**Shear modulus and lattice parameter a of crystals of space group P-6m2**

Here we have 11 crystals of space group P-6m2. For each one, the shear modulus and lattice parameter a were calculated with rVV10 in the unnamed code.

| crystal | shear modulus (GPa) | a (Å) |
|---|---|---|
| Ti3WTe8 | 17.04 | 3.75 |
| TiMo3Se8 | 26.07 | 3.40 |
| BN | 92.80 | 2.52 |
| MoAsBr | 17.29 | 3.23 |
| NbWMo2S8 | 32.61 | 3.25 |
| VSbS4 | 14.77 | 3.43 |
| BP | 43.87 | 3.22 |
| TiMo3S8 | 30.18 | 3.25 |
| WMo3Se8 | 31.59 | 3.35 |
| TiMo3Te8 | 20.89 | 3.64 |
| WMo3Te8 | 27.09 | 3.60 |

Now compare the shear modulus with the lattice parameter a. Crystals whose shear modulus is higher mostly have a smaller lattice parameter a. This is a tendency, not a strict rule. WMo3Se8 and MoAsBr break the pattern. The shear modulus of WMo3Se8 is higher: 31.59 GPa against 17.29 GPa. But its lattice parameter a is larger: 3.35 Å against 3.23 Å.

BN has the highest shear modulus here, 92.80 GPa. VSbS4 has the lowest, 14.77 GPa. In the series TiMo3S8 30.18 GPa, TiMo3Se8 26.07 GPa, TiMo3Te8 20.89 GPa, one element is swapped for the next one down its group. Each swap lowers the shear modulus.